Listed here are the outward shift of the neighbours, maximum shift of a host atom and density of states near the Fermi level of 8 cobalt vacancies. All values were obtained from PBE calculations run in the unnamed code.

| crystal | crystal structure | defect | mean outward shift of neighbours (Å) | max. shift of a host atom (Å) | DOS within 0.4 eV of the Fermi level (states/eV per atom) |
|---|---|---|---|---|---|
| FeCoNiPt | P4/mmm | Co vacancy, cell of 31 atoms | -0.021 | 0.061 | 0.872 |
| MnCo2Ni | Pmm2 | Co vacancy (next to 6 Co, 4 Mn and 2 Ni), cell of 31 atoms | -0.030 | 0.062 | 1.426 |
| FeCoSi4 | R-3m | Co vacancy, cell of 23 atoms | 0.017 | 0.072 | 0.548 |
| AlFe2Co | P4/mmm | Co vacancy, cell of 31 atoms | -0.010 | 0.087 | 0.853 |
| Ti2CoIr | P4/mmm | Co vacancy, cell of 31 atoms | -0.057 | 0.116 | 0.853 |
| KIn9Co2 | P6/mmm | Co vacancy, cell of 23 atoms | -0.004 | 0.125 | 0.431 |
| Co2Ni3Si10 | R-3m | Co vacancy, cell of 44 atoms | -0.096 | 0.181 | 0.238 |
| CoO | R-3m | Co vacancy, cell of 27 atoms | 0.142 | 0.187 | 0.944 |

The smallest outward shift of the neighbours is obtained for the Co vacancy in Co2Ni3Si10 (-0.096 Å) and the largest outward shift of the neighbours for the Co vacancy in CoO (0.142 Å). The values of outward shift of the neighbours show no clear dependence on density of states near the Fermi level here. When only the 3 crystals that contain nickel are considered, the mean outward shift of the neighbours is -0.049 Å. The rest average 0.018 Å.